For each of 11 crystals that contain oxygen, the volume per atom and band gap given in the table were obtained from PBEsol calculations carried out with GPAW.

<table>
<tr><th>crystal</th><th>structure</th><th>volume per atom (Å³)</th><th>band gap (eV)</th></tr>
<tr><td>CdCuO2</td><td>P-4m2</td><td>11.69</td><td>0.0</td></tr>
<tr><td>BaCuSnO4</td><td>I4mm</td><td>13.51</td><td>0.0</td></tr>
<tr><td>TaFeO4</td><td>Cmmm</td><td>11.17</td><td>0.0</td></tr>
<tr><td>TiVO4</td><td>P-42_1m</td><td>10.07</td><td>0.0</td></tr>
<tr><td>HfSnO4</td><td>P-42_1m</td><td>12.37</td><td>2.6</td></tr>
<tr><td>BaCaRu2O6</td><td>I-42m</td><td>12.00</td><td>0.0</td></tr>
<tr><td>CuSbSe2O8</td><td>Pm</td><td>14.41</td><td>0.3</td></tr>
<tr><td>Na2MoSnO6</td><td>R-3</td><td>11.66</td><td>2.3</td></tr>
<tr><td>TiSnO4</td><td>P2_1/c</td><td>10.28</td><td>1.9</td></tr>
<tr><td>MgSO</td><td>R3m</td><td>14.46</td><td>0.0</td></tr>
<tr><td>Zr2HfSn3O9</td><td>Cmmm</td><td>14.00</td><td>1.6</td></tr>
</table>

The data do not indicate a systematic dependence of the volume per atom on the band gap. Among the crystals in the table, MgSO has the largest volume per atom, at 14.46 Å³, and TiVO4 has the smallest volume per atom, at 10.07 Å³.